The table below gives the lattice parameter c and density of 6 crystals of space group F222 that contain germanium. All values come from revPBE calculations carried out in SIESTA 5.4.2.

```
crystal     c (Å)  density (g/cm³)
HfSiGe      9.101            8.852
HfTiSi2Ge2  8.983            7.156
TiNbGe4     8.976            7.069
TiTaGe4     8.954            8.529
TiVGe4      8.824            6.708
TiSiGe      8.765            5.299
```

Among these crystals, HfSiGe has the largest lattice parameter c, 9.101 Å, and TiSiGe the smallest, 8.765 Å. Crystals with a larger lattice parameter c mostly have a higher density as well. One exception concerns HfTiSi2Ge2 and TiTaGe4: HfTiSi2Ge2 has the larger lattice parameter c, 8.983 Å compared with 8.954 Å, but its density, 7.156 g/cm³, is lower than the 8.529 g/cm³ of TiTaGe4. The series TiVGe4 8.824 Å, TiNbGe4 8.976 Å, TiTaGe4 8.954 Å changes only one element, moving down its group, but the lattice parameter c follows no single direction. Volumes from revPBE typically exceed measured ones by a small amount, which makes the densities slightly too low.